## Substitution energy, change in volume per atom, density of states near the Fermi level and distance to the site's neighbours of germanium-doped crystals

Calculated values of the substitution energy, change in volume per atom, density of states near the Fermi level and distance to the site's neighbours are reported for 11 germanium-doped crystals. The unnamed code was used throughout, with PBEsol as the method.

```
crystal	crystal structure	defect	substitution energy (eV)	change in volume (%)	DOS within 0.4 eV of the Fermi level (states/eV per atom)	mean distance to neighbours (Å)
AlP	NiAs type	Ge-doped, cell of 48 atoms	1.62	0.8	0.218	2.590
TaNbAsP	Imm2	Ge-doped, cell of 36 atoms	0.98	0.1	0.248	2.599
TiTa2Si2	P4/mbm	Ge-doped, cell of 30 atoms	0.63	0.5	0.363	2.618
NiPt3Si4	Pm	Ge-doped, cell of 32 atoms	0.54	0.6	0.284	2.511
PdPtSi2	P2_1/m	Ge-doped, −3% biaxial strain in the (010) plane, cell of 32 atoms	0.41	0.4	0.230	2.626
HfTi3Si8	C222	Ge-doped, cell of 36 atoms	0.27	0.5	0.361	2.703
Cu2AgSn	Pmn2_1	Ge-doped, cell of 32 atoms	0.21	-1.2	0.266	2.733
Ga3In5Ir4	P-43m	Ge-doped, cell of 24 atoms	0.20	0.0	0.459	2.596
YSi2	I4_1/amd	Ge-doped, cell of 30 atoms	0.13	0.7	0.417	2.428
NiSb	NiAs type	Ge-doped, cell of 32 atoms	0.10	-1.2	0.514	2.518
RuO2	P4_2/mnm	Ge-doped, cell of 24 atoms	-1.39	-0.7	0.657	1.922
```

A tendency for the substitution energy to be lower in crystals whose density of states near the Fermi level is higher can be seen in the table. An exception is found for Ge-doped TiTa2Si2 and Ge-doped Cu2AgSn. The density of states near the Fermi level of Ge-doped TiTa2Si2 is higher (0.363 states/eV per atom against 0.266 states/eV per atom), yet its substitution energy is higher (0.63 eV against 0.21 eV). Among the crystals considered, Ge-doped RuO2 has the highest density of states near the Fermi level, at 0.657 states/eV per atom, while the lowest density of states near the Fermi level, 0.218 states/eV per atom, is obtained for Ge-doped AlP. All defects are neutral, and their energies refer to atoms exchanged with the pure elements.